Computed density of states near the Fermi level and Fermi velocity for crystals of space group P3m1

The table below lists the density of states near the Fermi level and Fermi velocity of 6 crystals of space group P3m1, which I calculated with LDA in ABINIT. Before these calculations, I relaxed all structures with PBEsol. The mean atomic mass in the table is not a result of the calculations but follows directly from the chemical formula. These calculations do not show whether all of these crystals can be made. Some of them exist only on paper.

<table>
<tr><th>crystal</th><th>DOS within 0.2 eV of the Fermi level (states/eV per atom)</th><th>mean atomic mass (u)</th><th>mean Fermi velocity (×10⁵ m/s)</th></tr>
<tr><td>WMoN2</td><td>0.6</td><td>77</td><td>3.728</td></tr>
<tr><td>TiNbCN</td><td>0.5</td><td>42</td><td>3.248</td></tr>
<tr><td>NbCrCN</td><td>0.5</td><td>43</td><td>2.683</td></tr>
<tr><td>NbWCN</td><td>0.2</td><td>76</td><td>3.906</td></tr>
<tr><td>NbMoCN</td><td>0.3</td><td>54</td><td>3.426</td></tr>
<tr><td>NbMoN2</td><td>0.6</td><td>54</td><td>3.249</td></tr>
</table>

The Fermi velocity ranges from 2.683 ×10⁵ m/s for NbCrCN to 3.906 ×10⁵ m/s for NbWCN. In general, the mean atomic mass is higher where the Fermi velocity is higher, though not in every case. The tendency does not hold for TiNbCN and NbCrCN. The Fermi velocity of TiNbCN is higher (3.248 ×10⁵ m/s, against 2.683 ×10⁵ m/s for NbCrCN). Its mean atomic mass is lower (42 u, against 43 u). Replacing one element by the elements below it in the same group raises the Fermi velocity at every step, as the series NbCrCN 2.683 ×10⁵ m/s, NbMoCN 3.426 ×10⁵ m/s, NbWCN 3.906 ×10⁵ m/s shows.